For 13 films with (11-20) faces, band gap and surface energy were calculated with PBE using VASP 6.6.1. The results are given below.

```
crystal             crystal structure    film  band gap (eV)  surface energy (J/m²)
HfMoCN(11-20)                    P3m1   9.0 Å            0.0                   2.54
In3NiAg(11-20)                   P3m1   9.3 Å            0.0                   0.57
HfMoC(11-20)                     P3m1   4.7 Å            0.0                   2.62
Si6SnC(11-20)                     R3m  11.3 Å            0.0                   0.82
TaNbAsP(11-20)                   P3m1   5.1 Å            0.0                   1.94
Nb2MoCN2(11-20)                 P-6m2   4.4 Å            0.0                   2.64
NaTiO2(11-20)                    R-3m   9.0 Å            0.0                   1.00
In2CO(11-20)                      R3m   3.7 Å            0.4                   0.74
MnZnTeO(11-20)                   P3m1   5.9 Å            0.7                  -0.02
AlGa3Sb2As2(11-20)               P3m1   8.4 Å            1.1                   0.40
GaAlAs2(11-20)                    R3m   4.1 Å            1.7                   0.51
MgCdTe2(11-20)                   P3m1   9.3 Å            2.0                   0.22
Y2SeO2(11-20)                   P-3m1   7.7 Å            2.1                   0.97
```

On the whole, surface energy decreases as band gap increases. Entries with a larger band gap mostly show a lower surface energy. Compare Y2SeO2(11-20) (band gap 2.1 eV, surface energy 0.97 J/m²) with MnZnTeO(11-20) (band gap 0.7 eV, surface energy -0.02 J/m²). Here the crystal with the larger band gap has the higher surface energy. Of all entries, Nb2MoCN2(11-20) has the highest surface energy, 2.64 J/m², and MnZnTeO(11-20) the lowest, -0.02 J/m².